This table gives the formation energy and volume per atom of 6 crystals of space group Imm2. The values come from PBEsol calculations run in VASP 6.6.1.

```
crystal        formation energy (eV/atom)  volume per atom (Å³)
MgZnHg3Te5                          -0.31                  32.9
AlW2Mo2S8                           -0.87                  17.4
Ga3Fe3N4Cl4                         -0.28                  14.4
Al6Co2NiPtRh2                       -0.81                  12.5
Al4GaN5                             -1.32                  10.7
HfTaCrN3                            -1.21                  10.2
```

- In most cases, the crystal with the larger volume per atom also has the higher formation energy. Some pairs break this pattern.
- Against the trend, the formation energy of MgZnHg3Te5 is lower than that of Ga3Fe3N4Cl4, at -0.31 eV/atom against -0.28 eV/atom. This holds although the volume per atom of MgZnHg3Te5 is larger, at 32.9 Å³ against 14.4 Å³.
- The mean formation energy is -1.00 eV/atom for the 3 crystals that contain aluminium. It is -0.60 eV/atom for the remaining crystals.